Table of net spin moment per atom and density of states near the Fermi level for crystals of space group P4/mmm

The table below holds the net spin moment per atom and density of states near the Fermi level of 11 crystals of space group P4/mmm. All values were calculated with r2SCAN in GPAW. The crystal structures had been relaxed beforehand with PBEsol.

| crystal | net moment per atom (μB) | DOS within 0.2 eV of the Fermi level (states/eV per atom) |
|---|---|---|
| MnCo7 | 1.925 | 0.686 |
| NiPt | 0.626 | 1.007 |
| Mn3Cu5Ag2 | 1.157 | 0.402 |
| GaCo4Ni3 | 1.101 | 0.816 |
| NbFeSn2O6 | 0.479 | 0.107 |
| FeNi | 1.734 | 0.545 |
| FePt | 1.742 | 0.562 |
| FePd | 1.720 | 0.573 |
| CoPt | 1.205 | 0.736 |
| Fe3NiPt2 | 1.812 | 0.892 |
| FeNiPdPt | 1.196 | 0.575 |

At the extremes of net spin moment per atom stand MnCo7 with 1.925 μB and NbFeSn2O6 with 0.479 μB. In this table, the net spin moment per atom and the density of states near the Fermi level show no clear connection. Along the series FeNi 1.734 μB, FePd 1.720 μB, FePt 1.742 μB, in which one element moves down its group, the net spin moment per atom does not change in one direction.